Summary: density and mean nearest-neighbour distance of crystals of three elements

I calculated the density and mean nearest-neighbour distance of 8 crystals of three elements with PET-OMAD-S, using UPET, and the values are collected below. The mean atomic mass is not a calculated result but follows from the formula.

| crystal | density (g/cm³) | mean atomic mass (u) | mean nearest-neighbour distance (Å) |
|---|---|---|---|
| CaHgP (P-62m) | 6.95 | 90.55 | 2.8252 |
| Ga5InN6 (Cm) | 6.30 | 45.62 | 1.9591 |
| B3SbP2 (P3m1) | 4.42 | 36.02 | 1.9907 |
| Pt4SiGe (Cmmm) | 15.41 | 146.84 | 2.4829 |
| LaPO4 (I4_1/amd) | 4.66 | 38.98 | 1.7027 |
| Zr3P2S3 (P-62m) | 4.68 | 53.98 | 2.5555 |
| CsCdBr3 (P6_3/mmc) | 4.79 | 97.01 | 2.9753 |
| Sc3V3N8 (P-6) | 3.33 | 28.55 | 1.8196 |

Of all entries, CsCdBr3 shows the largest mean nearest-neighbour distance, at 2.9753 Å, while the smallest mean nearest-neighbour distance belongs to LaPO4, at 1.7027 Å. As a tendency, I see a higher mean atomic mass in the crystals whose mean nearest-neighbour distance is larger. This does not hold for CaHgP and Pt4SiGe. With 2.8252 Å against 2.4829 Å, CaHgP has the larger mean nearest-neighbour distance, yet its mean atomic mass is lower: 90.55 u against 146.84 u.